We report the volume per atom, band gap, birefringence and maximum zone-centre phonon frequency without LO shift of 8 crystals that contain calcium. All values were obtained from r2SCAN+D3(BJ)-ATM calculations performed with the unnamed code.

| crystal | volume per atom (Å³) | band gap (eV) | birefringence, extraordinary less ordinary index | max. phonon at Γ, no LO shift (cm⁻¹) |
|---|---|---|---|---|
| CaTe (rock salt) | 31.893 | 1.91 | 0.00 | 163.64 |
| CaSe (rock salt) | 25.714 | 2.48 | 0.00 | 186.03 |
| SrCa2As2 (P-3m1) | 30.102 | 1.89 | 0.08 | 223.01 |
| CaCl2 (R-3m) | 27.478 | 5.78 | -0.07 | 237.24 |
| CaO (rock salt) | 13.643 | 4.20 | 0.00 | 290.46 |
| SrCaTi2O6 (I-42m) | 11.466 | 2.61 | 0.01 | 837.75 |
| CaCO3 (R-3c) | 12.157 | 5.81 | -0.17 | 1447.27 |
| Ca2PH3O6 (P-62m) | 10.288 | 2.03 | -0.01 | 3875.48 |

Among the crystals considered, SrCa2As2 has the highest birefringence (0.08), while CaCO3 has the lowest (-0.17). The band gap generally runs counter to the birefringence, being smaller in crystals whose birefringence is higher. A counterexample is given by CaO and Ca2PH3O6. With a birefringence of 0.00, CaO exceeds Ca2PH3O6 (-0.01) in this respect, but its band gap, 4.20 eV, is larger than the 2.03 eV found for Ca2PH3O6.